# Elastic constant C33, Young's modulus and mean nearest-neighbour distance of crystals that contain tungsten

This table lists elastic constant C33, Young's modulus and mean nearest-neighbour distance for 6 crystals that contain tungsten, all calculated with LDA in SIESTA 5.4.2.

\begin{tabular}{lrrr}
\hline
crystal & C33 (GPa) & Young's modulus (GPa) & mean nearest-neighbour distance (Å) \\
\hline
WMoTe2Se2 (P-6m2) & 69.1 & 102.4 & 2.630 \\
ZrWS4 (P-6m2) & 66.4 & 71.3 & 2.468 \\
WSe3 (P6/mmm) & 167.0 & 83.3 & 2.451 \\
WN (NiAs type) & 547.7 & 346.4 & 2.168 \\
WMoN2 (P6\_3/mmc) & 862.4 & 588.6 & 2.151 \\
WO2 (rutile) & 562.1 & 413.2 & 1.955 \\
\hline
\end{tabular}

In most cases, a crystal with a higher elastic constant C33 also has a higher Young's modulus. It doesn't hold for WSe3 compared with WMoTe2Se2. Its elastic constant C33 is higher (167.0 GPa against 69.1 GPa), yet its Young's modulus, at 83.3 GPa, is lower than that of WMoTe2Se2, at 102.4 GPa. The range of elastic constant C33 runs from 66.4 GPa for ZrWS4 up to 862.4 GPa for WMoN2.